### Bulk moduli of crystals of space group P3m1 that contain carbon

Listed below are 10 crystals of space group P3m1 that contain carbon together with their bulk moduli. The values come from PET-OMAD-S calculations performed in UPET 0.3.1. The mean atomic mass given in the table is derived from the composition alone.

| crystal | bulk modulus (GPa) | mean atomic mass (u) |
|---|---|---|
| GeSn4C | 54.35 | 93.25 |
| Si2Ge3C | 90.79 | 47.68 |
| Ge3C | 95.70 | 57.48 |
| Si3GeC2 | 141.19 | 30.15 |
| HfMoC | 204.07 | 95.48 |
| TaSi3C4 | 209.75 | 39.16 |
| WMoSi2C4 | 226.53 | 48.00 |
| Ta2Nb2CN | 227.07 | 95.62 |
| Nb2VCN2 | 289.52 | 46.13 |
| ZrTaWC3 | 293.78 | 82.01 |

The mean atomic masses and bulk moduli listed here do not follow each other in any evident way. Although their mean atomic masses are almost equal, at 47.68 u and 48.00 u, Si2Ge3C and WMoSi2C4 differ markedly in bulk modulus: 90.79 GPa against 226.53 GPa.